Below are the ionisation energy, band gap and mean nearest-neighbour distance of 11 sheets that contain silicon. We calculated them with rVV10, using the unnamed code.

```
crystal	form	ionisation energy (eV)	band gap (eV)	mean nearest-neighbour distance (Å)
Al2Si4O11	2 layers	7.07	4.011	1.64
SiP	3 layers	5.32	1.146	2.29
SiS2	3 layers	6.61	1.341	2.34
In2SiS3	single layer	5.23	2.246	2.40
ScSiSe3	single layer	6.24	1.234	2.40
Cr2SiGeSe6	single layer	5.76	0.882	2.41
SiTe2	single layer	5.14	1.146	2.55
CrSiTe3	2 layers	5.16	0.549	2.56
Cr2SiGeTe6	single layer	5.10	0.406	2.59
SiSbTe3	2 layers	4.99	0.695	2.63
SiBiTe3	single layer	5.47	1.322	2.64
```

On the whole, a crystal with a larger band gap also has a higher ionisation energy. This is a tendency, not a law. Compare In2SiS3 and ScSiSe3. In2SiS3 has the larger band gap, 2.246 eV against 1.234 eV. But its ionisation energy, 5.23 eV, is lower than the 6.24 eV of ScSiSe3.